The workflow computed band gaps for 11 crystals that contain oxygen. It used r2SCAN as the method and VASP 6.6.1 as the program. The results are collected in the following table. The crystal structures were relaxed beforehand with PBE. The mean atomic mass is not a calculated result. It follows directly from the chemical formula.

| crystal | structure | band gap (eV) | mean atomic mass (u) |
|---|---|---|---|
| Sr2NbRuO6 | I4/m | 0.00 | 47 |
| CrW2O9 | Cmmm | 0.00 | 47 |
| MgZn3O4 | R3m | 1.48 | 36 |
| Hg2WO4 | I4/mmm | 0.00 | 93 |
| HfSn3O8 | P3m1 | 2.88 | 55 |
| LaScO3 | I4/mcm | 3.76 | 46 |
| Cs2INO8 | I-4m2 | 0.00 | 45 |
| Cd2As2O7 | C2/m | 2.10 | 44 |
| MgZn4Cd3O8 | P3m1 | 0.31 | 47 |
| GeCO4 | P4/nbm | 0.00 | 25 |
| Zn2SnO4 | Pbam | 1.65 | 45 |

In this table, the band gap and the mean atomic mass show no clear relation.